Listed in this table are 15 crystals of two elements, together with their density of states near the Fermi level, density and mean nearest-neighbour distance. All values were calculated with PBE using VASP 6.6.1.

```json
[
  {"crystal": "TiMo (R-3m)", "DOS within 0.2 eV of the Fermi level (states/eV per atom)": 1.3, "density (g/cm³)": 7.33, "mean nearest-neighbour distance (Å)": 2.695},
  {"crystal": "CuRu (P4/mmm)", "DOS within 0.2 eV of the Fermi level (states/eV per atom)": 1.4, "density (g/cm³)": 10.41, "mean nearest-neighbour distance (Å)": 2.559},
  {"crystal": "La3Tl (Cu3Au type)", "DOS within 0.2 eV of the Fermi level (states/eV per atom)": 1.5, "density (g/cm³)": 7.85, "mean nearest-neighbour distance (Å)": 3.594},
  {"crystal": "AgRu3 (P4/mmm)", "DOS within 0.2 eV of the Fermi level (states/eV per atom)": 1.3, "density (g/cm³)": 11.61, "mean nearest-neighbour distance (Å)": 2.665},
  {"crystal": "AlP (P6_3/mmc)", "DOS within 0.2 eV of the Fermi level (states/eV per atom)": 0.1, "density (g/cm³)": 2.42, "mean nearest-neighbour distance (Å)": 2.356},
  {"crystal": "Zn3Cu (P6_3/mmc)", "DOS within 0.2 eV of the Fermi level (states/eV per atom)": 0.2, "density (g/cm³)": 7.79, "mean nearest-neighbour distance (Å)": 2.642},
  {"crystal": "CrC (WC type)", "DOS within 0.2 eV of the Fermi level (states/eV per atom)": 0.3, "density (g/cm³)": 6.41, "mean nearest-neighbour distance (Å)": 2.038},
  {"crystal": "AlSn3 (P4/mmm)", "DOS within 0.2 eV of the Fermi level (states/eV per atom)": 0.5, "density (g/cm³)": 6.30, "mean nearest-neighbour distance (Å)": 3.147},
  {"crystal": "Fe2Ni (CdI2 type)", "DOS within 0.2 eV of the Fermi level (states/eV per atom)": 1.0, "density (g/cm³)": 8.19, "mean nearest-neighbour distance (Å)": 2.521},
  {"crystal": "CrP (Pnma)", "DOS within 0.2 eV of the Fermi level (states/eV per atom)": 0.9, "density (g/cm³)": 5.69, "mean nearest-neighbour distance (Å)": 2.304},
  {"crystal": "Mg2Ni (antifluorite)", "DOS within 0.2 eV of the Fermi level (states/eV per atom)": 0.4, "density (g/cm³)": 3.08, "mean nearest-neighbour distance (Å)": 2.658},
  {"crystal": "TiAg3 (Cu3Au type)", "DOS within 0.2 eV of the Fermi level (states/eV per atom)": 1.4, "density (g/cm³)": 8.54, "mean nearest-neighbour distance (Å)": 2.944},
  {"crystal": "LiSi2 (CdI2 type)", "DOS within 0.2 eV of the Fermi level (states/eV per atom)": 0.4, "density (g/cm³)": 1.89, "mean nearest-neighbour distance (Å)": 2.508},
  {"crystal": "ErLu (WC type)", "DOS within 0.2 eV of the Fermi level (states/eV per atom)": 4.5, "density (g/cm³)": 9.15, "mean nearest-neighbour distance (Å)": 3.498},
  {"crystal": "RuW3 (Pm-3n)", "DOS within 0.2 eV of the Fermi level (states/eV per atom)": 1.1, "density (g/cm³)": 17.47, "mean nearest-neighbour distance (Å)": 2.567}
]
```

The density of states near the Fermi level generally increases with the density. Where the density is higher, the density of states near the Fermi level is for the most part higher too. An exception is found in RuW3 and La3Tl. The density of RuW3 is higher (17.47 g/cm³ against 7.85 g/cm³), but its density of states near the Fermi level, at 1.1 states/eV per atom, is lower than that of La3Tl, at 1.5 states/eV per atom. The 3 crystals that contain ruthenium have a mean density of 13.16 g/cm³, while the remaining crystals have a mean of 6.22 g/cm³.